The table lists 10 point defects in crystals that contain tungsten. For each one it gives the outward shift of the neighbours, defect formation energy and maximum shift of a host atom. All values were calculated with PET-MAD-S 1.6 in UPET.

| crystal | crystal structure | defect | mean outward shift of neighbours (Å) | defect formation energy (eV) | max. shift of a host atom (Å) |
|---|---|---|---|---|---|
| NbAlWC | P-6m2 | Al vacancy (next to 6 Al and 6 Nb), cell of 31 atoms | -0.006 | 3.2 | 0.038 |
| WMoN2 | Pmm2 | Mo vacancy, cell of 31 atoms | 0.068 | -1.7 | 0.101 |
| WMoS4 | – | W-on-Mo antisite, sheet, cell of 36 atoms | 0.000 | 0.2 | 0.006 |
| W2MoSeS5 | – | S vacancy (site 3 of 5), sheet, cell of 26 atoms | 0.043 | 2.8 | 0.066 |
| W2C | Pbcn | C vacancy, cell of 23 atoms | -0.045 | 0.7 | 0.058 |
| W3Si5Ge | Fmm2 | Si vacancy (next to 1 Ge, 4 Si and 5 W), cell of 26 atoms | -0.024 | 1.7 | 0.159 |
| WMo3N4 | P-3m1 | W vacancy, cell of 31 atoms | 0.024 | -1.2 | 0.084 |
| Nb2W | P-3m1 | W vacancy, +1% biaxial strain in the (0001) plane, cell of 26 atoms | -0.020 | 3.2 | 0.083 |
| WSi2 | P6_222 | W vacancy, cell of 26 atoms | -0.038 | 2.1 | 0.086 |
| CrWB8 | C2/m | B vacancy (site 1 of 4), cell of 29 atoms | 0.094 | 2.2 | 0.117 |

The W-on-Mo antisite in WMoS4 has the smallest maximum shift of a host atom of all entries. The Si vacancy in W3Si5Ge has the largest maximum shift of a host atom. Plot outward shift of the neighbours against maximum shift of a host atom for these crystals. The points show no clear pattern.